Calculated minimum direct gap, elastic constant C11 and bulk modulus of crystals of space group P6_3/mmc

In VASP, with PBEsol, the minimum direct gap, elastic constant C11 and bulk modulus were calculated for 13 crystals of space group P6_3/mmc, and the table reports the results.

```
crystal   minimum direct gap (eV)  C11 (GPa)  bulk modulus (GPa)
SrHCl                        3.43       82.4                38.4
CsZnBr3                      3.24       27.4                15.4
K3Mo2IO7                     2.81       31.9                25.4
RbO                          2.25       60.7                28.0
KO                           2.22       72.5                31.7
CsO                          2.20       46.5                26.2
LiO                          2.12      174.0                78.6
Cs2Te                        1.74       27.1                13.6
Cs3AgO                       1.52       15.1                 7.9
MoN2                         1.30      549.2               354.3
KCuTe                        0.66       93.5                33.2
KZnAs                        0.38      108.4                35.4
LaN                          0.21      131.0               109.6
```

The elastic constant C11 ranges from 15.1 GPa for Cs3AgO to 549.2 GPa for MoN2. Where the elastic constant C11 is higher, the bulk modulus is usually higher too. An exception is LiO against LaN: LiO has the higher elastic constant C11 of the two (174.0 GPa against 131.0 GPa), yet its bulk modulus of 78.6 GPa is lower than that of LaN (109.6 GPa). Down one group of the periodic table, the series KO 72.5 GPa, RbO 60.7 GPa, CsO 46.5 GPa shows an elastic constant C11 that decreases at each step.